rev-vdW-DF2 calculations in VASP 6.6.1 gave the formation energies listed here for 18 crystals of space group P3m1. Unlike the other columns, the mean atomic mass is fixed by the formula.

| crystal | formation energy (eV/atom) | mean atomic mass (u) |
|---|---|---|
| Zn2GeO3 | -1.290 | 41.90 |
| Sc2Ge2SeS4 | -1.201 | 49.15 |
| TiWTeS3 | -0.916 | 75.91 |
| Al4In2SbN5 | -0.882 | 44.11 |
| NbCrSe2S2 | -0.805 | 61.16 |
| Zr2W2TeSe7 | -0.762 | 102.54 |
| Mo4Te3SeS4 | -0.642 | 81.15 |
| GaInSe2 | -0.505 | 85.62 |
| Zr2WSnTe8 | -0.389 | 125.48 |
| In2TeSe | -0.369 | 109.05 |
| GaIn7GeSe7 | -0.346 | 93.68 |
| Mo5Te4Se6 | -0.295 | 97.60 |
| GaInSb2 | -0.062 | 107.02 |
| Al5Cu2Ag5 | -0.017 | 66.78 |
| WSn3Te5Se3 | -0.012 | 117.91 |
| Ga8As3N5 | -0.004 | 53.29 |
| GaB3P2N2 | 0.117 | 24.01 |
| Ga3B3Sb2N4 | 0.353 | 45.10 |

No clear link between mean atomic mass and formation energy appears in these values. The 3 crystals that contain germanium have a mean formation energy of -0.946 eV/atom, the others one of -0.346 eV/atom.